**Calculated formation energy, lattice parameter a and elastic constant C44 for crystals with the half-Heusler structure that contain copper**

The table below lists formation energy, lattice parameter a and elastic constant C44 for 8 crystals with the half-Heusler structure that contain copper. These are calculated values, obtained with PBE using VASP.

| crystal | formation energy (eV/atom) | a (Å) | C44 (GPa) |
|---|---|---|---|
| SrCuSb | -0.55 | 6.82 | 3.52 |
| MgCuSb | -0.28 | 6.25 | 43.89 |
| CuPtSb | -0.22 | 6.15 | 9.90 |
| MgCuSn | -0.18 | 6.25 | 36.28 |
| AlNiCu | -0.08 | 5.58 | 10.55 |
| AlInCu | -0.03 | 6.10 | 36.64 |
| GaCuSi | 0.11 | 5.81 | 17.50 |
| AlCoCu | 0.21 | 5.54 | 4.07 |

The formation energy is highest for AlCoCu, with 0.21 eV/atom, and lowest for SrCuSb, with -0.55 eV/atom. In most cases, a crystal whose formation energy is higher has a lattice parameter a that is smaller. An example that does not fit is MgCuSn against CuPtSb: -0.18 eV/atom against -0.22 eV/atom in formation energy, but 6.25 Å against 6.15 Å in lattice parameter a, so the lattice parameter a of MgCuSn is larger.